## Results for crystals of space group P6_3/mmc that contain cadmium: formation energy and band gap

Calculated values of formation energy and band gap follow for 8 crystals of space group P6_3/mmc that contain cadmium. Method: r2SCAN. Program: GPAW. Mean atomic mass is taken from the formula rather than calculated.

```
crystal    formation energy (eV/atom)  band gap (eV)  mean atomic mass (u)
CsCdBr3                       -1.6159            3.6                  97.0
YInCd2O5                      -2.0901            1.4                  56.5
ScInCd2O5                     -1.9998            1.3                  51.6
AlInCd2O5                     -1.6194            0.7                  49.6
ScAlCd4O7                     -2.0027            0.7                  48.7
CdSe                          -0.6575            0.7                  95.7
ScCd3                         -0.2560            0.0                  95.5
CdAuSn                         0.0226            0.0                 142.7
```

Broadly, as the band gap rises here, the formation energy falls. CsCdBr3 goes against this. Its band gap is larger than that of ScAlCd4O7 (3.6 eV against 0.7 eV), yet its formation energy is higher (-1.6159 eV/atom against -2.0027 eV/atom).

Some of these crystals exist only on paper. Calculations of this sort do not show whether they can all be made.